We calculated the maximum atomic spin moments of 16 crystals that contain nickel with PBEsol in FLEUR, and the table collects the results. The crystal structures were relaxed beforehand, with PBE. The mean atomic mass is not a calculated result. It follows directly from the formula.

<table>
<tr><th>crystal</th><th>max. spin moment of an atom (μB)</th><th>mean atomic mass (u)</th></tr>
<tr><td>TiAl2Ni (I4/mmm)</td><td>0.38</td><td>40.1</td></tr>
<tr><td>Ni3Pd2 (R-3m)</td><td>0.82</td><td>77.8</td></tr>
<tr><td>CoNiO2 (R-3m)</td><td>2.37</td><td>37.4</td></tr>
<tr><td>NaLiNi4O6 (P-3m1)</td><td>1.16</td><td>30.1</td></tr>
<tr><td>Fe2Co3Ni3 (Pmmm)</td><td>2.73</td><td>58.1</td></tr>
<tr><td>FeNi3PdPt3 (P-4m2)</td><td>3.06</td><td>115.4</td></tr>
<tr><td>BeNiO2 (P3m1)</td><td>1.50</td><td>24.9</td></tr>
<tr><td>Fe4NiPtIr2 (C2/m)</td><td>2.59</td><td>107.7</td></tr>
<tr><td>Fe2Ni5Pt3 (P4/mmm)</td><td>2.85</td><td>99.0</td></tr>
<tr><td>NiAuPdPt (Cm)</td><td>0.79</td><td>139.3</td></tr>
<tr><td>Co3NiCu4 (P4/mmm)</td><td>1.72</td><td>61.2</td></tr>
<tr><td>PrNi2Sb2 (I4/mmm)</td><td>2.16</td><td>100.4</td></tr>
<tr><td>Ni3Pd (Cu3Au type)</td><td>0.75</td><td>70.6</td></tr>
<tr><td>MnFeNi5Pd (Amm2)</td><td>3.37</td><td>63.8</td></tr>
<tr><td>Fe3Co2Ni (P-3m1)</td><td>2.79</td><td>57.3</td></tr>
<tr><td>CoNi2Ru (Cmmm)</td><td>1.83</td><td>69.3</td></tr>
</table>

Look at the mean atomic mass and maximum atomic spin moment columns side by side. No clear trend appears in this set.